The table below lists 11 crystals that contain nickel with their degree of spin polarisation near the Fermi level, volume per atom and maximum atomic spin moment. All of these values come from PBE calculations run in Quantum ESPRESSO. PBE usually gives volumes slightly larger than measured, and so densities slightly too low.

| crystal | structure | degree of spin polarisation (%) | volume per atom (Å³) | max. spin moment of an atom (μB) |
|---|---|---|---|---|
| ZrNi5 | F-43m | 25.5 | 12.6 | 0.30 |
| MnAl3Ni4 | Im-3m | 22.7 | 12.1 | 3.25 |
| Mn2ZnAl4Ni | Pmmm | 1.0 | 13.4 | 2.45 |
| Fe3Co2Ni | P4/mmm | 70.9 | 11.5 | 2.83 |
| NiPt | I4_1/amd | 60.0 | 13.4 | 0.75 |
| NiPt | WC type | 76.7 | 13.6 | 0.86 |
| MnGaNi2 | I4/mmm | 2.0 | 12.2 | 3.33 |
| CoNiPt2 | Pmmm | 59.8 | 13.4 | 2.06 |
| MnFeNi3Pt3 | P4mm | 36.7 | 13.2 | 3.46 |
| NbCo2Ni | P4/mmm | 51.1 | 12.6 | 1.40 |
| Ni3Pd | P6_3/mmc | 83.0 | 12.1 | 0.75 |

The volume per atom spans from 11.5 Å³ for Fe3Co2Ni up to 13.6 Å³ for NiPt (WC type). In this table there is no clear connection between the volume per atom and the maximum atomic spin moment.